**Calculated Young's modulus, Poisson's ratio and minimum optical phonon frequency of crystals of space group Cmm2**

Listed below are 12 crystals of space group Cmm2 with their Young's modulus, Poisson's ratio and minimum optical phonon frequency, as obtained from PET-OMat-S calculations in UPET 0.3.1.

```
crystal      Young's modulus (GPa)  Poisson's ratio  min. optical phonon at Γ (cm⁻¹)
TaNbAgMo3                   103.74            0.408                            18.91
Nb5W3                       136.28            0.390                            30.15
TaNbAlMo3                   163.04            0.362                            43.48
Nb3W4Mo                     225.87            0.338                            43.13
Si3Ge2SnC2                  107.34            0.307                            62.06
KEuZn5Pd5                    93.34            0.301                            47.99
Fe7NiB4                     305.95            0.279                            94.15
Cr5W3                       318.10            0.278                            53.87
ZrFe3Mo3Ge6                 214.50            0.274                            85.11
ZrFe3Mo3Si6                 237.58            0.270                            94.43
ZrFe3Mo3Sn6                 169.87            0.263                            54.16
MnCo7                       214.64            0.142                           140.11
```

The minimum optical phonon frequency and the Poisson's ratio largely run in opposite directions: the higher the Poisson's ratio, the lower the minimum optical phonon frequency in most cases. Against this tendency, the minimum optical phonon frequency of Fe7NiB4 (94.15 cm⁻¹) is higher than that of ZrFe3Mo3Sn6 (54.16 cm⁻¹), even though the Poisson's ratio of Fe7NiB4 (0.279) is higher than that of ZrFe3Mo3Sn6 (0.263). Another exception is given by Si3Ge2SnC2 and Cr5W3. Although the Poisson's ratio of Si3Ge2SnC2 is higher than that of Cr5W3 (0.307 against 0.278), the minimum optical phonon frequency of Si3Ge2SnC2 is higher (62.06 cm⁻¹ against 53.87 cm⁻¹). The Poisson's ratio ranges from 0.142 for MnCo7 to 0.408 for TaNbAgMo3. Averaged over the 4 crystals that contain niobium, the Poisson's ratio is 0.374. For the other crystals the average is 0.264. When one element is exchanged for the next heavier member of its group, as in ZrFe3Mo3Si6 0.270, ZrFe3Mo3Ge6 0.274, ZrFe3Mo3Sn6 0.263, the Poisson's ratio increases at some steps and decreases at others.